## Computed electron affinity, ionisation energy and band gap for films that contain cadmium

This table gives the electron affinity, ionisation energy and band gap of 18 films that contain cadmium. All values were calculated with HSE06@PBE using GPAW. Before these calculations, I relaxed all structures with PBE.

| crystal | crystal structure | film | electron affinity (eV) | ionisation energy (eV) | band gap (eV) |
|---|---|---|---|---|---|
| CdTe(11-20) | wurtzite | 7.0 Å | 3.5 | 5.93 | 2.411 |
| Cd2HgSeS2(11-20) | P3m1 | 8.5 Å | 4.4 | 6.39 | 1.963 |
| Zn6Cd2S7O(11-20) | – | 8 Å, O at the surface | 3.8 | 6.85 | 3.071 |
| MgCdTe2(11-20) | R3m | 4.6 Å | 3.1 | 6.15 | 3.048 |
| MgCdSeS(11-20) | R3m | 8.4 Å | 3.8 | 6.81 | 3.030 |
| Li4CdP2(11-20) | R-3m | 8.7 Å | 3.1 | 4.72 | 1.635 |
| CdF2(110) | fluorite | 7.7 Å | 4.3 | 9.19 | 4.861 |
| MgCdO2(110) | P4/mmm | 9.2 Å | 3.6 | 5.44 | 1.824 |
| Zn2CdSe3(11-20) | P3m1 | 6.2 Å | 3.8 | 6.36 | 2.560 |
| MgZn2CdO4(010) | Cm | 6.8 Å | 4.3 | 7.23 | 2.963 |
| Cd2HgTe3(100) | I-4m2 | 9.4 Å | 4.0 | 5.61 | 1.645 |
| MgCdSe2(10-10) | P6_3mc | 3.7 Å | 3.4 | 6.45 | 3.059 |
| Cd3Te2S(100) | I-4m2 | 9.1 Å | 4.0 | 5.82 | 1.823 |
| ZnCdTe2(11-20) | R3m | 9.0 Å | 3.5 | 5.75 | 2.202 |
| In2CdSe4(101) | I-42m | 5.3 Å | 4.3 | 6.48 | 2.149 |
| MgZnCdO3(11-20) | P3m1 | 8.4 Å | 4.2 | 6.79 | 2.567 |
| CdZnS2(11-20) | R3m | 8.0 Å | 3.9 | 6.79 | 2.934 |
| CdS(11-20) | wurtzite | 10.5 Å | 4.2 | 6.73 | 2.548 |

The ionisation energy ranges from 4.72 eV for Li4CdP2(11-20) to 9.19 eV for CdF2(110). Looking at the ionisation energies and band gaps together, a higher ionisation energy is mostly accompanied by a larger band gap. The tendency does not hold for CdS(11-20) and MgCdTe2(11-20). The ionisation energy of CdS(11-20) is higher (6.73 eV, against 6.15 eV for MgCdTe2(11-20)). Its band gap is smaller (2.548 eV, against 3.048 eV). Another exception concerns MgZnCdO3(11-20) and MgCdSe2(10-10). Although the ionisation energy of MgZnCdO3(11-20) is higher (6.79 eV compared with 6.45 eV), its band gap (2.567 eV) is smaller than that of MgCdSe2(10-10) (3.059 eV).